Maximum zone-centre phonon frequency without LO shift and band gap for crystals of three elements

For each of 15 crystals of three elements, the maximum zone-centre phonon frequency without LO shift and band gap were calculated using PBE+D3(BJ) as implemented in CP2K, and the results are collected in the following table.

```json
[
  {"crystal": "Al2PN", "structure": "P3m1", "max. phonon at Γ, no LO shift (cm⁻¹)": 727.2, "band gap (eV)": 0.0},
  {"crystal": "SnTeO4", "structure": "Cmmm", "max. phonon at Γ, no LO shift (cm⁻¹)": 643.1, "band gap (eV)": 0.5},
  {"crystal": "In2CS", "structure": "P3m1", "max. phonon at Γ, no LO shift (cm⁻¹)": 522.3, "band gap (eV)": 0.0},
  {"crystal": "SiAsCl", "structure": "Ima2", "max. phonon at Γ, no LO shift (cm⁻¹)": 500.4, "band gap (eV)": 0.9},
  {"crystal": "Al4AsP3", "structure": "Amm2", "max. phonon at Γ, no LO shift (cm⁻¹)": 437.7, "band gap (eV)": 1.4},
  {"crystal": "Al4As3P", "structure": "I-42m", "max. phonon at Γ, no LO shift (cm⁻¹)": 412.6, "band gap (eV)": 1.4},
  {"crystal": "CaIn2Si2", "structure": "P4mm", "max. phonon at Γ, no LO shift (cm⁻¹)": 335.1, "band gap (eV)": 0.0},
  {"crystal": "Ga2TeSe", "structure": "P-3m1", "max. phonon at Γ, no LO shift (cm⁻¹)": 321.1, "band gap (eV)": 0.5},
  {"crystal": "AlBiSe3", "structure": "R3c", "max. phonon at Γ, no LO shift (cm⁻¹)": 291.6, "band gap (eV)": 0.9},
  {"crystal": "Hg2SeS", "structure": "P3m1", "max. phonon at Γ, no LO shift (cm⁻¹)": 265.0, "band gap (eV)": 0.0},
  {"crystal": "K8SeO3", "structure": "Pm-3m", "max. phonon at Γ, no LO shift (cm⁻¹)": 243.4, "band gap (eV)": 1.6},
  {"crystal": "GaIn2Sb3", "structure": "I-4m2", "max. phonon at Γ, no LO shift (cm⁻¹)": 187.2, "band gap (eV)": 0.0},
  {"crystal": "Zn3TeSe2", "structure": "P-3m1", "max. phonon at Γ, no LO shift (cm⁻¹)": 177.7, "band gap (eV)": 0.0},
  {"crystal": "InAuSb2", "structure": "R3m", "max. phonon at Γ, no LO shift (cm⁻¹)": 165.0, "band gap (eV)": 0.0},
  {"crystal": "Cs3I2Br", "structure": "C2/m", "max. phonon at Γ, no LO shift (cm⁻¹)": 74.2, "band gap (eV)": 3.8}
]
```

Al2PN shows the highest maximum zone-centre phonon frequency without LO shift of all entries, 727.2 cm⁻¹. At the other end of the range lies Cs3I2Br, with 74.2 cm⁻¹. The maximum zone-centre phonon frequency without LO shift and the band gap do not appear to be correlated in any obvious way for these crystals. A mean maximum zone-centre phonon frequency without LO shift of 525.8 cm⁻¹ is found for the 3 crystals that contain phosphorus, and a mean of 310.5 cm⁻¹ for all others.